We calculated the minimum optical phonon frequency, mean nearest-neighbour distance and maximum zone-centre phonon frequency without LO shift of 12 crystals that contain gold with PET-MAD-S 1.6 in UPET 0.3.1, and the table summarizes the results.

| crystal | structure | min. optical phonon at Γ (cm⁻¹) | mean nearest-neighbour distance (Å) | max. phonon at Γ, no LO shift (cm⁻¹) |
|---|---|---|---|---|
| CdAu2SiS4 | I-42m | −54.53 | 2.2902 | 470 |
| AlInAu2S4 | P222_1 | −41.37 | 2.3443 | 466 |
| Al3Ga3Au2Ir2 | Pm | 58.45 | 2.5174 | 350 |
| Ti3Au | Pm-3n | 100.97 | 2.6264 | 299 |
| CuAu2Sn3 | C2/m | 34.44 | 2.7063 | 204 |
| AuHgPbAs2 | Cm | 13.03 | 2.7142 | 248 |
| Zn3Ag3Au2 | P4mm | 60.24 | 2.7362 | 164 |
| InAgAu3 | P3m1 | 45.35 | 2.7607 | 146 |
| LiCdAuSn | F-43m | 87.73 | 2.9123 | 256 |
| Lu6AuHg | Pm-3 | 22.29 | 2.9746 | 168 |
| CaAuBi | half-Heusler | 87.56 | 2.9988 | 173 |
| Ba2AuP | Heusler | 66.14 | 3.4109 | 142 |

Crystals with a higher maximum zone-centre phonon frequency without LO shift mostly have a smaller mean nearest-neighbour distance, though this is a tendency and not a strict rule. CaAuBi and InAgAu3 go against this trend. CaAuBi has the higher maximum zone-centre phonon frequency without LO shift of the two (173 cm⁻¹ against 146 cm⁻¹), yet its mean nearest-neighbour distance (2.9988 Å) is larger than that of InAgAu3 (2.7607 Å). Another exception is found for LiCdAuSn and CuAu2Sn3. With 256 cm⁻¹, LiCdAuSn has a higher maximum zone-centre phonon frequency without LO shift than CuAu2Sn3 with 204 cm⁻¹, while the mean nearest-neighbour distance of LiCdAuSn (2.9123 Å) is larger than that of CuAu2Sn3 (2.7063 Å).

A word on the phonon frequencies listed here: by convention a negative value stands for an imaginary frequency, and any such value shows that the structure is unstable in this form.